The table gives formation energy, mean nearest-neighbour distance, Young's modulus and bulk modulus for 8 crystals of space group Immm that contain germanium, calculated with MACE-MPA-0 in MACE.

| crystal | formation energy (eV/atom) | mean nearest-neighbour distance (Å) | Young's modulus (GPa) | bulk modulus (GPa) |
|---|---|---|---|---|
| TiSi2GeO8 | −2.5933 | 1.8276 | 395.48 | 242.4 |
| HfSi2GeO8 | −2.6546 | 1.8377 | 351.52 | 236.9 |
| Si3GeSn4O16 | −2.0702 | 1.8657 | 308.92 | 215.7 |
| SiGe3Sn4O16 | −1.8620 | 1.9148 | 274.97 | 196.0 |
| ZrTiGe2O8 | −2.5096 | 1.9495 | 260.00 | 193.4 |
| Ti2GeSnO8 | −2.4687 | 1.9472 | 252.48 | 187.4 |
| La3Ge2N3O4 | −1.9033 | 2.1481 | 202.13 | 156.2 |
| ZrNbGe2 | −0.4274 | 2.6963 | 118.88 | 149.2 |

The formation energy ranges from −2.6546 eV/atom for HfSi2GeO8 to −0.4274 eV/atom for ZrNbGe2. Crystals with a higher bulk modulus mostly have a lower formation energy. One exception: Si3GeSn4O16 has a higher bulk modulus than ZrTiGe2O8, 215.7 GPa against 193.4 GPa, but a higher formation energy, −2.0702 eV/atom against −2.5096 eV/atom.